Table 1 gives calculated values of density, effective electron mass and volume per atom for 9 crystals that contain manganese. The calculations used PBEsol and were run in Quantum ESPRESSO.

| crystal | density (g/cm³) | electron mass (mₑ) | volume per atom (Å³) |
|---|---|---|---|
| Cs2MnH5F (I4mm) | 3.4 | 2.9 | 18.80 |
| Cs2MnH6 (Fm-3m) | 3.2 | 2.8 | 19.09 |
| NaMnO2 (C2/m) | 4.2 | 2.8 | 10.76 |
| Cs2MnH3F3 (Fmm2) | 3.7 | 2.1 | 18.91 |
| NaLiMn2O4 (Pmm2) | 4.3 | 1.6 | 9.94 |
| MnO2 (Pnma) | 4.9 | 1.6 | 9.86 |
| Mn3Hg2O8 (C2/m) | 7.7 | 1.3 | 11.56 |
| Mn4ZnCdO8 (F222) | 5.6 | 0.9 | 11.21 |
| Ca2TiMnO6 (Fm-3m) | 4.3 | 0.5 | 10.74 |

Where the density is higher, the effective electron mass is usually smaller. The trend does not hold for Mn3Hg2O8 relative to Ca2TiMnO6. The density is higher for Mn3Hg2O8 (7.7 g/cm³) than for Ca2TiMnO6 (4.3 g/cm³). The effective electron mass of Mn3Hg2O8 (1.3 mₑ) is nonetheless larger than that of Ca2TiMnO6 (0.5 mₑ). A mean effective electron mass of 1.4 mₑ is found for the 6 crystals that contain oxygen. The other crystals give a mean of 2.6 mₑ.